# Computed values of maximum atomic spin moment and distance to the site's neighbours for point defects in crystals that contain nitrogen

Unnamed-code calculations with r2SCAN+D3(BJ) provided the maximum atomic spin moment and distance to the site's neighbours of the 13 point defects in crystals that contain nitrogen in the table.

| crystal | crystal structure | defect | max. spin moment of an atom (μB) | mean distance to neighbours (Å) |
|---|---|---|---|---|
| ZrZnN2 | P3m1 | Ge-doped, cell of 36 atoms | 0.256 | 2.53 |
| CuCSN | R3m | 6.25% Cd | 0.160 | 2.27 |
| GaInN2 | Cm | C-doped, cell of 36 atoms | 0.364 | 2.09 |
| BaHfN2 | P4/nmm | Ge-doped, cell of 32 atoms | 0.315 | 2.55 |
| GaN | wurtzite | Pt-doped, cell of 36 atoms | 1.178 | 2.10 |
| BN | – | O-doped, sheet, cell of 32 atoms | 0.040 | 1.49 |
| MgGeN2 | Pna2_1 | In-doped, cell of 32 atoms | 0.207 | 2.10 |
| Ge3N4 | I-43d | 3.12% C | 0.458 | 1.90 |
| ScAlGa2In2N6 | Cm | C-doped, cell of 36 atoms | 0.363 | 2.14 |
| AgBC4N4 | P-43m | Se-doped, cell of 40 atoms | 0.408 | 1.69 |
| Mg2InSbN4 | Pmn2_1 | Ge-doped, cell of 32 atoms | 0.286 | 1.87 |
| Mg2PN3 | Cmc2_1 | In-doped, cell of 48 atoms | 0.165 | 2.31 |
| ScAlGa4N6 | Cm | C-doped, cell of 36 atoms | 0.453 | 2.03 |

The distance to the site's neighbours is largest for Ge-doped BaHfN2, at 2.55 Å, and smallest for O-doped BN, at 1.49 Å. The values show no systematic dependence of the maximum atomic spin moment on the distance to the site's neighbours. Pt-doped GaN and C-doped ScAlGa2In2N6 differ little in distance to the site's neighbours, 2.10 Å compared with 2.14 Å, but considerably in maximum atomic spin moment, 1.178 μB compared with 0.363 μB.